For 6 crystals of two elements I ran LDA calculations in CP2K. The table shows the resulting minimum direct gaps. I took the crystal structures from an earlier relaxation with r2SCAN and did not relax them again. The mean atomic mass isn't a calculated result. It follows directly from the formula.

\begin{tabular}{lrr}
\hline
crystal & minimum direct gap (eV) & mean atomic mass (u) \\
\hline
TiO2 (Pnma) & 3.13 & 26.62 \\
TiO2 (Pbcn) & 2.54 & 26.62 \\
Ga2O3 (Ia-3) & 2.49 & 37.49 \\
Ge3N4 (P31c) & 2.44 & 39.13 \\
CdP4 (P4\_12\_12) & 1.08 & 47.26 \\
GaAs (wurtzite) & 0.24 & 72.32 \\
\hline
\end{tabular}

I see a tendency for a larger minimum direct gap to come with a lower mean atomic mass, with a few entries that don't follow it.